Crystals of space group R3m: calculated maximum zone-centre phonon frequency without LO shift, mean nearest-neighbour distance, density and minimum optical phonon frequency

The table below lists the maximum zone-centre phonon frequency without LO shift, mean nearest-neighbour distance, density and minimum optical phonon frequency of 8 crystals of space group R3m, all of which were calculated with MACE-MPA-0 in MACE.

| crystal | max. phonon at Γ, no LO shift (cm⁻¹) | mean nearest-neighbour distance (Å) | density (g/cm³) | min. optical phonon at Γ (cm⁻¹) |
|---|---|---|---|---|
| Li2Ag | 323 | 2.81 | 3.8 | 124.13 |
| Mg2Zn2GeO5 | 581 | 2.00 | 4.2 | -39.55 |
| Al2Ga2InSb5 | 289 | 2.70 | 4.9 | 29.52 |
| CsKNb2O6 | 823 | 2.09 | 5.1 | 129.69 |
| Ba4GeTe4Se | 137 | 3.35 | 5.1 | -76.93 |
| ZnHgSeS | 272 | 2.45 | 6.2 | 36.29 |
| ZnSnN2 | 605 | 2.07 | 6.2 | 82.91 |
| CoAuSi2As2 | 287 | 2.44 | 7.5 | -49.06 |

The mean nearest-neighbour distance of Ba4GeTe4Se, 3.35 Å, is the largest in the set, whereas that of Mg2Zn2GeO5, 2.00 Å, is the smallest. As a rule, though not without exceptions, the crystals with a higher maximum zone-centre phonon frequency without LO shift are those with a smaller mean nearest-neighbour distance. Not all crystals follow the trend, as Li2Ag and ZnHgSeS show. The maximum zone-centre phonon frequency without LO shift is higher for Li2Ag (323 cm⁻¹ versus 272 cm⁻¹), but the mean nearest-neighbour distance of Li2Ag, 2.81 Å, is larger than that of ZnHgSeS, 2.45 Å. Another exception is found when CsKNb2O6 is compared with Mg2Zn2GeO5. With 823 cm⁻¹ against 581 cm⁻¹, CsKNb2O6 has the higher maximum zone-centre phonon frequency without LO shift of the two, yet its mean nearest-neighbour distance is larger, namely 2.09 Å as opposed to 2.00 Å for Mg2Zn2GeO5.

Negative numbers in the following table of phonon frequencies represent imaginary frequencies. Their presence means that the structure is not stable in the form considered here. The calculations leave open whether each crystal can be made in practice, and some of them exist only on paper.